This table lists Debye temperature and elastic constant C12 for 9 crystals of two elements, all calculated with r2SCAN+D3(BJ)-ATM in the unnamed code.

```
crystal             elastic Debye temperature (K)  C12 (GPa)
ZrC (rock salt)                            719.77        111
InSb (zinc blende)                         204.32         35
Al2O3 (R-3c)                              1047.36        165
SnO2 (rutile)                              547.10        180
RuSe2 (Pa-3)                               456.03         59
GeO2 (rutile)                              771.19        193
InP (zinc blende)                          303.75         56
SiO2 (rutile)                             1214.50        211
InAs (zinc blende)                         248.74         47
```

Roughly speaking, crystals with a higher Debye temperature tend to have a higher elastic constant C12 too. ZrC and SnO2 don't follow the trend. The Debye temperature of ZrC is 719.77 K, that of SnO2 547.10 K, yet ZrC has the lower elastic constant C12: 111 GPa against 180 GPa.